Listed below are the minimum direct gap, mean nearest-neighbour distance and surface energy of 13 films with (001) faces, as calculated with r2SCAN in the unnamed code.

| crystal | crystal structure | film | minimum direct gap (eV) | mean nearest-neighbour distance (Å) | surface energy (J/m²) |
|---|---|---|---|---|---|
| YSc2N3(001) | Immm | 19.5 Å | 0.454 | 2.216 | 3.11 |
| ScN(001) | rock salt | 6.7 Å | 0.543 | 2.194 | 1.38 |
| HfO2(001) | Pbca | 5.1 Å | 3.781 | 2.005 | 1.78 |
| SrMoO4(001) | I4_1/a | 6.1 Å | 4.267 | 1.891 | 0.51 |
| Sr3SiO(001) | Pnma | 7.0 Å | 0.340 | 2.597 | 0.60 |
| GaBiO3(001) | Pcca | 5.0 Å | 2.690 | 2.029 | 0.99 |
| CdSb(001) | Pbca | 8.7 Å | 1.023 | 2.805 | 0.32 |
| KNa2SbS4(001) | I-42m | 11.7 Å | 2.737 | 2.590 | 0.22 |
| NbGaO4(001) | P2/c | 9.9 Å | 3.051 | 1.884 | 1.41 |
| Ag2SO3(001) | P2_1/c | 9.4 Å | 3.327 | 1.761 | 0.37 |
| SiO2(001) | rutile | 12.1 Å | 3.372 | 1.717 | 2.92 |
| Th2CeO6(001) | Immm | 5.8 Å | 1.761 | 2.326 | 1.47 |
| HfSe2(001) | P2_1/c | 13.2 Å | 1.359 | 2.593 | 0.66 |

An inverse relation between minimum direct gap and mean nearest-neighbour distance is seen: the crystals with a larger minimum direct gap mostly show a smaller mean nearest-neighbour distance. One deviation is seen for KNa2SbS4(001) compared with ScN(001): the minimum direct gap is larger for KNa2SbS4(001) (2.737 eV) than for ScN(001) (0.543 eV), whereas the mean nearest-neighbour distance of KNa2SbS4(001) (2.590 Å) is larger than that of ScN(001) (2.194 Å). A similar minimum direct gap does not imply a similar mean nearest-neighbour distance, as shown by GaBiO3(001) (2.690 eV, 2.029 Å) and KNa2SbS4(001) (2.737 eV, 2.590 Å). Values of the mean nearest-neighbour distance range from 1.717 Å for SiO2(001) to 2.805 Å for CdSb(001).